We ran PBEsol calculations in Quantum ESPRESSO for 10 crystals of space group P4/mmm that contain rhodium and report their density and Fermi velocity in the following table.

| crystal | density (g/cm³) | mean Fermi velocity (×10⁵ m/s) |
|---|---|---|
| Ti2AlRh | 6.3 | 3.29 |
| Ti2MnRh | 7.8 | 3.32 |
| Ti2RhRu | 8.7 | 3.88 |
| Cd2Rh | 8.9 | 7.48 |
| AlCuRh2 | 9.6 | 2.68 |
| VRh | 9.7 | 4.45 |
| NbNi2Rh | 10.2 | 2.38 |
| TiRh2W | 12.6 | 3.92 |
| TaCo2Rh | 13.4 | 3.14 |
| TaRh2Ir | 16.7 | 5.69 |

We see no clear connection between the density and the Fermi velocity among these crystals. The density ranges from 6.3 g/cm³ for Ti2AlRh to 16.7 g/cm³ for TaRh2Ir.